## Exercise: band gaps for a set of crystals of space group Cm that contain oxygen

For this exercise, the band gaps of 9 crystals of space group Cm that contain oxygen were calculated with PBEsol, using CP2K, and collected in the table below. Before these calculations, the crystal structures had been relaxed with r2SCAN. Only the mean atomic mass was independent of the calculations, being fixed by the formula of each crystal.

```
crystal	band gap (eV)	mean atomic mass (u)
HfTi3O8	2.22	37.5
ZrHf2GeO8	3.57	54.1
ZnCdO2	0.00	52.4
TiRuW2O8	0.00	53.7
ZrTi2GeO8	2.53	32.3
Nb2O5	2.51	38.0
MgZnSi2GeO8	2.42	26.7
ZrHfNb2O8	0.00	48.6
Ta2O5	3.06	63.1
```

The mean atomic mass did not follow the band gap in any clear way here. We split the table into the 3 crystals that contain germanium and the others. The mean band gap was 2.84 eV for the first group and 1.30 eV for the second.

The band gaps here came from PBEsol, which usually gives values below those measured.